**The maximum shift of a host atom, outward shift of the neighbours and defect formation energy of point defects in crystals that contain gallium**

The table below lists the maximum shift of a host atom, outward shift of the neighbours and defect formation energy of 10 point defects in crystals that contain gallium, all calculated with PET-OMat-S in UPET.

```
crystal      crystal structure                                             defect  max. shift of a host atom (Å)  mean outward shift of neighbours (Å)  defect formation energy (eV)
GaAuO2                P6_3/mmc                       Au vacancy, cell of 31 atoms                          0.057                                 0.057                         0.016
LiGa2CuS4                I-42m                Cu-on-Ga antisite, cell of 32 atoms                          0.066                                -0.037                         2.000
ScAlGaN3                  Imm2                Ga-on-Al antisite, cell of 30 atoms                          0.070                                 0.052                         2.279
GaIn6Sb7                   R3m  In-on-Sb antisite (site 2 of 7), cell of 42 atoms                          0.076                                -0.009                         1.213
GaInP2                    P3m1                Ga-on-In antisite, cell of 36 atoms                          0.142                                -0.136                        -0.452
Ga2TeSe                      –         Ga-on-Se antisite, sheet, cell of 36 atoms                          0.188                                 0.080                         2.271
AlGaO3                     R32                       Al vacancy, cell of 39 atoms                          0.231                                 0.195                        11.575
GaAlN2                    P3m1         Al vacancy (site 1 of 3), cell of 47 atoms                          0.238                                 0.224                         8.455
Y2Al2GaInN6                 P1          N vacancy (site 1 of 6), cell of 35 atoms                          0.375                                 0.178                         2.622
GaAlP2                     R3m                       Al vacancy, cell of 27 atoms                          0.630                                 0.013                         2.849
```

One trend stands out: when the outward shift of the neighbours is larger, the defect formation energy is in most cases higher too. Not every pair follows it. Compare the Ga-on-Se antisite in Ga2TeSe and the Al vacancy in GaAlP2: the outward shift of the neighbours of the Ga-on-Se antisite in Ga2TeSe is 0.080 Å, that of the Al vacancy in GaAlP2 is 0.013 Å, but for the defect formation energy we find 2.271 eV for the Ga-on-Se antisite in Ga2TeSe and 2.849 eV for the Al vacancy in GaAlP2, so the defect formation energy of the Ga-on-Se antisite in Ga2TeSe is lower. Among these crystals, the Al vacancy in AlGaO3 has the highest defect formation energy (11.575 eV). The lowest value, -0.452 eV, is found for the Ga-on-In antisite in GaInP2. Here every defect is neutral, and the energies assume that atoms are exchanged with the pure elements.